**Substitution energy and maximum gap near the Fermi level across point defects in crystals that contain sulfur**

This entry collects substitution energy and maximum gap near the Fermi level of 12 point defects in crystals that contain sulfur. We calculated everything with rev-vdW-DF2, using CP2K.

```
crystal	crystal structure	defect	substitution energy (eV)	max. gap near the Fermi level (eV)
BiSI	Pnma	Pb-doped, cell of 24 atoms	0.5	1.5
HfS3	P2_1/m	Zr-doped, cell of 48 atoms	-0.1	1.2
Pb3SeS2	I4/mmm	Cl-doped, cell of 30 atoms	-0.3	0.5
WSeS	P-3m1	As-doped, +1.5% biaxial strain in the (0001) plane, cell of 24 atoms	2.2	0.5
MoSeS	P6_3mc	I-doped, +1.5% biaxial strain in the (0001) plane, cell of 24 atoms	2.1	0.5
ZrHfS4	P2/m	As-doped, +2% biaxial strain in the (100) plane, cell of 24 atoms	2.8	0.5
PbS	rock salt	Se-doped, cell of 32 atoms	0.3	0.4
SnS2	P6_3mc	Lu-doped, cell of 24 atoms	-3.0	0.4
Hf2Se3S	Pm	Te-doped, cell of 24 atoms	0.9	0.4
Sn3Se4S2	Cm	I-doped, cell of 27 atoms	-0.1	0.4
W2TeS3	P3m1	Cl-doped, cell of 24 atoms	1.6	0.3
Pb3TeSeS	P3m1	Bi-doped, cell of 24 atoms	1.7	0.2
```

Of all crystals in the table, As-doped ZrHfS4 has the highest substitution energy (2.8 eV) and Lu-doped SnS2 the lowest substitution energy (-3.0 eV). There is no obvious pattern linking maximum gap near the Fermi level to substitution energy among these crystals.

The defect energies listed are for neutral defects, with the pure elements as the source and sink of atoms.